## Density of states near the Fermi level, change in volume per atom, maximum atomic spin moment and distance to the site's neighbours for a set of point defects in crystals that contain nickel

For 6 point defects in crystals that contain nickel, the density of states near the Fermi level, change in volume per atom, maximum atomic spin moment and distance to the site's neighbours were calculated with PBE, using VASP 6.6.1, and are collected in the table that follows.

```
crystal     crystal structure                                                                defect  DOS within 0.4 eV of the Fermi level (states/eV per atom)  change in volume (%)  max. spin moment of an atom (μB)  mean distance to neighbours (Å)
NaNiO2                   C2/m                                                                 25% N                                                        0.3                 -2.16                             0.748                            1.933
Co2NiSiGe               P-6m2  Fe-doped, +1.5% biaxial strain in the (0001) plane, cell of 30 atoms                                                        0.9                 -0.76                             1.048                            2.446
FeNi                     P4mm                                                              6.25% Al                                                        0.9                  0.36                             2.657                            2.546
Ni2Pd                  I4/mmm                                            Zn-doped, cell of 27 atoms                                                        1.4                  0.64                             0.740                            2.607
Ni7Pt                   Fm-3m                                            Pd-doped, cell of 32 atoms                                                        1.5                  1.13                             0.768                            2.599
Co2Ni2SiGe                 Pm                                                                25% Au                                                        0.7                  6.83                             0.229                            2.702
```

Of the crystals in the table, Co2Ni2SiGe with 25% Au has the largest change in volume per atom, at 6.83 %, and NaNiO2 with 25% N the smallest, at -2.16 %. In most cases, the crystals whose change in volume per atom is larger are also those whose distance to the site's neighbours is larger. One exception is Pd-doped Ni7Pt. Its change in volume per atom of 1.13 % exceeds the 0.64 % of Zn-doped Ni2Pd, while its distance to the site's neighbours, at 2.599 Å, is smaller than that of Zn-doped Ni2Pd, at 2.607 Å.